**The distance to the site's neighbours and change in volume per atom of point defects in crystals that contain tungsten**

In this section we look at 15 point defects in crystals that contain tungsten, whose distance to the site's neighbours and change in volume per atom were calculated with SevenNet-l3i5 in SevenNet and are given in the table below.

| crystal | crystal structure | defect | mean distance to neighbours (Å) | change in volume (%) |
|---|---|---|---|---|
| W3MoO12 | Amm2 | Cl-doped, cell of 32 atoms | 2.36 | 6.10 |
| WMoSi4 | I4_1/amd | Pb-doped, cell of 24 atoms | 2.81 | 4.94 |
| BaWO4 | I4_1/a | Cl-doped, cell of 24 atoms | 2.43 | 3.36 |
| VWC2 | Pmm2 | 25% B | 2.20 | 3.01 |
| Li2HfWO6 | R3 | Na-doped, cell of 40 atoms | 2.19 | 1.99 |
| Li2ZrWO6 | R3 | 8.33% N | 2.19 | 1.14 |
| Nb3W2C2N3 | P3m1 | 25% B | 2.31 | 0.86 |
| W3MoSi8 | Pmmm | Al-doped, cell of 24 atoms | 2.65 | 0.76 |
| W3Mo4 | R3m | Ta-doped, cell of 28 atoms | 2.77 | 0.19 |
| W3Mo2 | I4/mmm | Ti-doped, cell of 25 atoms | 2.75 | 0.06 |
| Ta2W3Si8Ge2 | Fmm2 | 25% Ga | 2.69 | -0.13 |
| TaWMoP3 | P3m1 | S-doped, cell of 24 atoms | 2.48 | -0.47 |
| Al4CuW | Cmme | Fe-doped, cell of 36 atoms | 2.53 | -0.64 |
| WO3 | P4/ncc | 25% V | 1.85 | -1.72 |
| CaWO4 | I4_1/a | V-doped, cell of 24 atoms | 1.77 | -3.38 |

Of the crystals in the table, Pb-doped WMoSi4 has the largest distance to the site's neighbours, 2.81 Å, and V-doped CaWO4 the smallest, 1.77 Å. Comparing the change in volume per atom with the distance to the site's neighbours, we find no clear pattern connecting the two for these crystals. Among the crystals, 6 contain oxygen. Their distance to the site's neighbours averages 2.13 Å, and that of the others averages 2.58 Å.